Results for crystals that contain oxygen: density and volume per atom

The following table gives calculated values for 13 crystals that contain oxygen: the density and volume per atom, obtained with PET-OMAD-S in UPET.

```
crystal     structure  density (g/cm³)  volume per atom (Å³)
PbTiO3           P4mm             7.97                 12.64
HfSnO4           Pmmm             8.14                 12.29
Y3NbO7           Cmcm             5.56                 12.80
MgCdSn2O6      Pmn2_1             6.73                 11.60
KOs2O6          Fd-3m             6.66                 14.28
VMoO5            I4mm             3.31                 16.28
ZrHf2NbO8       P-4m2             8.59                 10.78
Si2GeO6          C222             2.83                 14.66
AuPO2            R-3m             8.43                 12.80
Cu3AgO2          Cmce             6.62                 13.82
WSiO5            I4mm             4.68                 14.79
BaSrIrO4         I4mm             8.00                 14.27
GaIn2Cu3O6       C2/m             6.40                 12.68
```

No crystal in the table has a volume per atom above that of VMoO5, which is 16.28 Å³, and none has one below that of ZrHf2NbO8, which is 10.78 Å³. There is a general trend in the table. When the volume per atom is larger, the density is in most cases lower. The trend does not hold for AuPO2 and MgCdSn2O6. Although AuPO2 has the larger volume per atom, 12.80 Å³ compared with 11.60 Å³, its density of 8.43 g/cm³ is higher than that of MgCdSn2O6, 6.73 g/cm³. The higher density of AuPO2 comes from its heavier atoms. On average they weigh 65.0 u, while those of MgCdSn2O6 weigh 47.0 u, and this more than makes up for the larger volume per atom of AuPO2. The volume per atom of PbTiO3 (12.64 Å³) is close to that of Y3NbO7 (12.80 Å³). Their density, however, differs clearly, at 7.97 g/cm³ against 5.56 g/cm³.